**Results for crystals of space group R3m that contain antimony: band gap and lattice parameter a**

Calculated with rVV10 in VASP, the band gap and lattice parameter a of 13 crystals of space group R3m that contain antimony are collected in the table below. The mean atomic mass is not a calculated result but follows from the formula.

| crystal | band gap (eV) | mean atomic mass (u) | a (Å) |
|---|---|---|---|
| GaInSbN | 0.000 | 80 | 3.2608 |
| GeBiSbS4 | 0.228 | 76 | 3.9744 |
| GeBiSbTe4 | 0.000 | 131 | 4.3998 |
| GeSb2Se4 | 0.301 | 90 | 4.0957 |
| AlGaSbN | 0.000 | 58 | 3.2135 |
| InBi2SbS6 | 0.604 | 85 | 4.0057 |
| SnBiSbTe4 | 0.228 | 137 | 4.4842 |
| InSbSe3 | 0.380 | 95 | 4.1089 |
| GeBiSbSe4 | 0.374 | 103 | 4.1368 |
| SiPbSb2 | 0.000 | 120 | 4.2376 |
| SnBiSbS4 | 0.440 | 83 | 4.0667 |
| ScSbSe3 | 0.809 | 81 | 4.0041 |
| Al2SbAs | 0.192 | 63 | 4.2545 |

For this set of crystals, band gap and lattice parameter a vary without any clear connection. Band gap averages 0.466 eV among the 4 crystals that contain selenium and 0.188 eV among the others. Down the group, with all else equal, the band gap shows no steady trend: GeBiSbS4 0.228 eV, GeBiSbSe4 0.374 eV, GeBiSbTe4 0.000 eV.

It remains open from these calculations whether each crystal can be made. Several of them exist only on paper.